Debye temperature, maximum zone-centre phonon frequency without LO shift and density of crystals of space group Cmm2

This table lists the Debye temperature, maximum zone-centre phonon frequency without LO shift and density of 9 crystals of space group Cmm2. All values were calculated with r2SCAN in the unnamed plane-wave code.

```
crystal       elastic Debye temperature (K)  max. phonon at Γ, no LO shift (cm⁻¹)  density (g/cm³)
BeCd3Se2S2                           246.89                                 461.4             4.97
MgCd3Se2S2                           214.94                                 324.8             4.59
Mg3Zn2Hg3Se8                         201.24                                 307.3             5.63
GaIn3Sb2P2                           258.61                                 297.5             5.21
TaWMo2                               377.52                                 250.3            14.26
TaNbMo2                              343.60                                 239.6            11.57
TiTaW2                               270.83                                 220.2            14.96
TaNbW2                               307.00                                 212.7            15.83
Zn2Cd3Hg3Se8                         182.12                                 210.0             6.44
```

Of the crystals listed, TaNbW2 has the highest density (15.83 g/cm³) and MgCd3Se2S2 the lowest (4.59 g/cm³). As a rule, the maximum zone-centre phonon frequency without LO shift is lower where the density is higher. This is a tendency, not a strict law.

Compare TaWMo2 with Zn2Cd3Hg3Se8. Although TaWMo2 has the higher density (14.26 g/cm³, against 6.44 g/cm³), its maximum zone-centre phonon frequency without LO shift of 250.3 cm⁻¹ is higher than the 210.0 cm⁻¹ of Zn2Cd3Hg3Se8. On average, the density is 14.16 g/cm³ for the 4 crystals that contain tantalum, and 5.37 g/cm³ for the rest.